## Elastic constant C11 and elastic constant C13 of crystals that contain strontium

For 14 crystals that contain strontium, we calculated the elastic constant C11 and elastic constant C13 with PBEsol in VASP 6.6.1, and the results are gathered in the table below.

| crystal | C11 (GPa) | C13 (GPa) |
|---|---|---|
| SrTiO3 (P4/mbm) | 339.75 | 104.11 |
| Sr2HfSnO6 (P4/mmm) | 337.90 | 81.82 |
| SrZn2N2 (P-3m1) | 225.99 | 75.52 |
| SrRh2Ge2 (I4/mmm) | 195.37 | 59.80 |
| SrPd2P2 (I4/mmm) | 187.77 | 90.84 |
| SrCuN (P6_3/mmc) | 172.12 | 56.86 |
| SrPd2Si2 (I4/mmm) | 167.11 | 79.75 |
| SrCuP (P6_3/mmc) | 163.99 | 43.12 |
| SrAlGeH (P3m1) | 144.55 | 23.00 |
| SrCa2N2 (P-3m1) | 126.73 | 52.62 |
| SrAg2S2 (P-3m1) | 108.55 | 44.80 |
| SrHCl (P4/nmm) | 82.29 | 30.65 |
| SrCaPCl (P4/mmm) | 71.27 | 11.65 |
| Sr2Bi (I4/mmm) | 47.65 | 13.82 |

Crystals with a higher elastic constant C13 mostly have a higher elastic constant C11 as well, although this is a tendency rather than a strict rule. Compare SrPd2P2 with SrZn2N2. Although the elastic constant C13 of SrPd2P2 (90.84 GPa) is higher than that of SrZn2N2 (75.52 GPa), the elastic constant C11 of SrPd2P2 (187.77 GPa) is lower than that of SrZn2N2 (225.99 GPa). The elastic constant C11 ranges from 47.65 GPa for Sr2Bi up to 339.75 GPa for SrTiO3.